Table: electron affinity and band gap of sheets that contain molybdenum

This table covers 10 sheets that contain molybdenum. It shows electron affinity and band gap. These were computed with PBE, using CP2K. These calculations start from structures relaxed with PBE+D3(BJ).

| crystal | form | electron affinity (eV) | band gap (eV) |
|---|---|---|---|
| WMoTeSe3 | 2 layers | 3.56 | 0.898 |
| W2MoS6 | single layer | 3.93 | 1.848 |
| MoSe2 | 2 layers | 3.96 | 1.126 |
| WMoSe4 | 5 layers | 4.00 | 0.897 |
| WMo2S6 | single layer | 4.12 | 1.723 |
| WMoS4 | 3 layers | 4.21 | 1.026 |
| MoS2 | 2 layers | 4.22 | 1.216 |
| CdMoTeO6 | 2 layers | 5.20 | 3.110 |
| WMoO4 | 2 layers | 5.41 | 0.975 |
| NbMoS4 | single layer | 5.91 | 0.000 |

There is no clear link between band gap and electron affinity in these data. The band gap ranges from 0.000 eV for NbMoS4 to 3.110 eV for CdMoTeO6.